With SIESTA 5.4.2, the lattice parameters c were computed at the AM05 level for 6 crystals of space group R-3m that contain chlorine, which are collected in the following table. The column for the mean atomic mass is derived from the chemical formula of each crystal.

\begin{tabular}{lrr}
\hline
crystal & c (Å) & mean atomic mass (u) \\
\hline
Ba2CuClO2 & 28.520 & 67.61 \\
Ba2PCl & 22.840 & 85.27 \\
K2BrCl & 22.568 & 48.39 \\
Cd2SbCl & 19.893 & 95.51 \\
Cd2AsCl & 19.350 & 83.80 \\
Cd2PCl & 19.166 & 72.81 \\
\hline
\end{tabular}

At the upper end of the range of lattice parameter c lies Ba2CuClO2 with 28.520 Å. At the lower end lies Cd2PCl with 19.166 Å. Within this set of crystals, the mean atomic mass cannot be inferred from the lattice parameter c, since no clear connection between the two is present. The lattice parameter c of Ba2PCl is 22.840 Å and that of K2BrCl is 22.568 Å, so the two are close in this respect. Their mean atomic mass, however, is 85.27 u and 48.39 u respectively.